### Table of density and volume per atom for crystals that contain germanium

This table covers 9 crystals that contain germanium. For each crystal it gives density and volume per atom. The values come from MACE-MPA-0 calculations run in MACE 0.3.16.

```
crystal      structure  density (g/cm³)  volume per atom (Å³)
CaCu2GeTe4       I-42m             5.01                 31.05
Si3Ge7Sn2         P3m1             4.69                 24.50
BaSrCu2Ge6        Amm2             6.10                 21.43
Si8Ge5C            R3m             3.56                 20.01
CoPd3Si2Ge2         Pm             8.19                 14.70
Zn2FeRu3Ge2       I4mm             9.65                 13.66
GeCO4               P1             3.12                 13.17
GeC               P3m1             5.68                 12.38
Zr2SiGeO8         Pmmm             5.07                 11.22
```

No clear tendency links the volume per atom to the density in these data. To obtain the density in g/cm³, divide the mean atomic mass in u by the volume per atom in Å³. Then multiply the result by 1.6605.